# Point defects in crystals that contain lead: change in volume per atom and distance to the site's neighbours

Here we compare 12 point defects in crystals that contain lead by their change in volume per atom and distance to the site's neighbours. All values come from calculations with CHGNet 0.3.0 in the chgnet package.

```
crystal	crystal structure	defect	change in volume (%)	mean distance to neighbours (Å)
Ag2PbO2	C2/c	12.5% Zn	0.15	1.852
Ba2TiPbO6	P4mm	V-doped, cell of 40 atoms	0.44	1.862
SrHf2PbO6	I-42m	V-doped, cell of 40 atoms	-1.33	1.996
ScNbPb2O6	Amm2	16.7% N	2.23	2.223
CdPbSe2	P6_3mc	Al-doped, cell of 32 atoms	-0.93	2.405
CaMo2PbO8	I-4	12.5% Cl	10.55	2.518
PbSe	rock salt	3.7% Hf	-0.36	2.727
Cs2CdPbCl6	P4/mmm	Se-doped, cell of 40 atoms	0.36	2.738
HfTiPb2O6	Pmm2	16.7% Cl	19.46	2.953
PdPb2	I4/mcm	12.5% Pt	0.09	2.989
PbTe	rock salt	Sn-doped, cell of 32 atoms	-0.52	3.220
CdPb4Te5	I4/m	I-doped, cell of 40 atoms	0.62	3.470
```

The smallest change in volume per atom belongs to V-doped SrHf2PbO6 (-1.33 %), the largest change in volume per atom to HfTiPb2O6 with 16.7% Cl (19.46 %). The data give no clear link between the change in volume per atom and the distance to the site's neighbours. HfTiPb2O6 with 16.7% Cl and PdPb2 with 12.5% Pt have nearly the same distance to the site's neighbours (2.953 Å and 2.989 Å) but clearly different changes in volume per atom (19.46 % and 0.09 %).